# Poisson's ratio, elastic constant C33, maximum zone-centre phonon frequency without LO shift and heat capacity at 300 K in crystals that contain titanium

Listed below are 7 crystals that contain titanium with their Poisson's ratio, elastic constant C33, maximum zone-centre phonon frequency without LO shift and heat capacity at 300 K, as computed with PET-OMAD-S in UPET.

```
crystal,Poisson's ratio,C33 (GPa),"max. phonon at Γ, no LO shift (cm⁻¹)",isobaric heat capacity at 300 K (J/(K·mol of atoms))
TiAg (P4/nmm),0.37,165,287,24
TiAl (P-3m1),0.24,209,338,23
TiAlN2 (P4/mmm),0.19,391,602,18
HfTi2CN2 (I4/mmm),0.23,605,668,19
ZrTiN2 (P-6m2),0.25,511,672,19
Ti2VC3 (I4/mmm),0.24,544,714,18
TiTa3C4 (P4/mmm),0.26,637,720,18
```

The maximum zone-centre phonon frequency without LO shift ranges from 287 cm⁻¹ for TiAg to 720 cm⁻¹ for TiTa3C4. In general, the maximum zone-centre phonon frequency without LO shift is higher where the elastic constant C33 is higher. Contrary to this tendency, the maximum zone-centre phonon frequency without LO shift of HfTi2CN2 (668 cm⁻¹) is lower than that of ZrTiN2 (672 cm⁻¹), even though the elastic constant C33 of HfTi2CN2 (605 GPa) is higher than that of ZrTiN2 (511 GPa). The 3 crystals in the table that contain carbon differ in mean maximum zone-centre phonon frequency without LO shift from the others: 701 cm⁻¹ compared with 475 cm⁻¹.